Band gap, volume per atom and formation energy of crystals that contain yttrium: calculated values

The band gap, volume per atom and formation energy of 11 crystals that contain yttrium were obtained from LAK calculations performed with VASP and are collected in the table.

| crystal | band gap (eV) | volume per atom (Å³) | formation energy (eV/atom) |
|---|---|---|---|
| KYSO (Pmm2) | 1.974 | 27.108 | -2.35 |
| Y6Al2C (Fm-3m) | 0.000 | 26.040 | -0.38 |
| Y6Al2N (Fm-3m) | 0.000 | 25.356 | -0.61 |
| YAl2 (cubic Laves) | 0.000 | 20.432 | -0.59 |
| Ba2YTaO6 (Fm-3m) | 4.121 | 15.517 | -3.55 |
| YGaN2 (P-4m2) | 1.060 | 15.064 | -0.98 |
| YGaN2 (P4/mmm) | 0.000 | 12.933 | -0.75 |
| YB2 (P6/mmm) | 0.000 | 12.319 | -0.57 |
| YAlN2 (P4/mmm) | 0.922 | 12.309 | -1.08 |
| YScGaN3 (P3m1) | 1.408 | 12.066 | -1.29 |
| YScH6O6 (P-6) | 4.417 | 8.229 | -2.09 |

A tendency is observed for the formation energy to be lower where the band gap is larger. Not every pair fits. For YGaN2 (P-4m2) the band gap is 1.060 eV and the formation energy is -0.98 eV/atom. For YAlN2 they are 0.922 eV and -1.08 eV/atom. The formation energy of YGaN2 (P-4m2) is higher, although its band gap is larger. The formation energy ranges from -3.55 eV/atom for Ba2YTaO6 to -0.38 eV/atom for Y6Al2C. No conclusion on whether each of these crystals can be made is drawn from calculations of this kind. Some exist only on paper.